Films with (010) faces: calculated ionisation energy, electron affinity and band gap

Using GPAW at the HSE06@PBE level, we calculated the ionisation energy, electron affinity and band gap of 9 films with (010) faces. The results are tabulated below. The geometries used here were obtained from an earlier relaxation with LDA.

| crystal | crystal structure | film | ionisation energy (eV) | electron affinity (eV) | band gap (eV) |
|---|---|---|---|---|---|
| Si2Ge3Sn(010) | Imm2 | 6.0 Å, H-capped | 4.55 | 2.9 | 1.693 |
| GeSnTe2(010) | Cm | 8.5 Å | 4.58 | 3.8 | 0.781 |
| LiSbSe2(010) | Cm | 11.2 Å | 4.75 | 4.3 | 0.448 |
| K2PtS2(010) | Immm | 13.7 Å | 4.77 | 3.1 | 1.708 |
| GaAlAs2(010) | Cm | 11.9 Å | 5.58 | 3.6 | 1.969 |
| AlIn2As2P(010) | Cm | 4.1 Å | 5.76 | 3.4 | 2.372 |
| Al2Ga3P5(010) | Cm | 5.7 Å | 5.98 | 4.9 | 1.124 |
| SiGeSnN4(010) | P2_1/m | 6.2 Å | 6.68 | 4.9 | 1.806 |
| HfSiO4(010) | Cmmm | 12.9 Å | 8.52 | 5.0 | 3.565 |

Sorting the table by ionisation energy shows the electron affinity generally increasing as well, with some exceptions. For AlIn2As2P(010) and LiSbSe2(010) the pattern is reversed: AlIn2As2P(010) has the higher ionisation energy (5.76 eV vs 4.75 eV) but the smaller electron affinity (3.4 eV vs 4.3 eV). A near-identical ionisation energy, 4.55 eV for Si2Ge3Sn(010) and 4.58 eV for GeSnTe2(010), does not bring a similar electron affinity. The values are 2.9 eV and 3.8 eV.